Calculated electronic permittivity and minimum optical phonon frequency are tabulated for 13 crystals that contain beryllium. Calculations were done with PBEsol in the unnamed code.

| crystal | electronic relative permittivity | min. optical phonon at Γ (cm⁻¹) |
|---|---|---|
| Na2BeSnS4 (I-4) | 5.0 | 86 |
| Zn4BeSe5 (I-4) | 7.1 | 80 |
| Be4S3O (P-43m) | 5.3 | 239 |
| Li2BeSnS4 (I-4) | 5.3 | 116 |
| Be2Cd2Te3Se (C2) | 8.1 | 49 |
| Be4CdSe2S3 (R3m) | 6.0 | 46 |
| BeTeO4 (I-4) | 3.1 | 151 |
| Mg2BeCd2Te5 (R3m) | 7.2 | 20 |
| Zn3Be2SeS4 (I-4m2) | 6.0 | 72 |
| Mg3BeTe4 (P-43m) | 6.1 | 52 |
| Be4SeS3 (P-43m) | 5.6 | 177 |
| Mg4BeSe5 (I-4) | 5.1 | 83 |
| Be2InCuS4 (I-42m) | 7.0 | 109 |

Where the minimum optical phonon frequency is higher, the electronic permittivity is usually lower. Compare Be4SeS3 (minimum optical phonon frequency 177 cm⁻¹, electronic permittivity 5.6) with Na2BeSnS4 (minimum optical phonon frequency 86 cm⁻¹, electronic permittivity 5.0). Be4SeS3 has the higher minimum optical phonon frequency, yet the higher electronic permittivity. The tendency is also broken by Zn4BeSe5 and Be4CdSe2S3. The minimum optical phonon frequency of Zn4BeSe5 is higher than that of Be4CdSe2S3 (80 cm⁻¹ compared with 46 cm⁻¹), yet Zn4BeSe5 shows a higher electronic permittivity (7.1 compared with 6.0). The mean electronic permittivity is 7.1 for the 3 crystals that contain cadmium and 5.6 for all others.